## Calculated band gaps for crystals of space group P-3m1 that contain oxygen

This file holds band gaps for 8 crystals of space group P-3m1 that contain oxygen. The values come from optB86b-vdW calculations run in VASP. The structures used here come from an earlier relaxation with PBEsol. Unlike the other values, the mean atomic mass does not come from the calculations. It is fixed by the formula.

| crystal | mean atomic mass (u) | band gap (eV) |
|---|---|---|
| Mg2SiO4 | 20 | 4.84 |
| Mg2TiO4 | 23 | 4.44 |
| Mg2GeO4 | 26 | 3.53 |
| Mg2SnO4 | 33 | 2.10 |
| AlGaCu2O4 | 36 | 1.47 |
| Ce2TiO6 | 47 | 1.05 |
| Ce2ZrO6 | 52 | 1.79 |
| Ce2HfO6 | 62 | 1.69 |

Sorting by band gap roughly reverses the order by mean atomic mass. Crystals with a larger band gap mostly have a lower mean atomic mass. Ce2ZrO6 is an exception. Its band gap is larger than that of AlGaCu2O4 (1.79 eV against 1.47 eV). Yet its mean atomic mass is higher: 52 u against 36 u. The largest band gap belongs to Mg2SiO4 (4.84 eV). The smallest band gap belongs to Ce2TiO6 (1.05 eV). In the series Mg2SiO4 4.84 eV, Mg2GeO4 3.53 eV, Mg2SnO4 2.10 eV, one element moves down its group. The band gap falls at each step.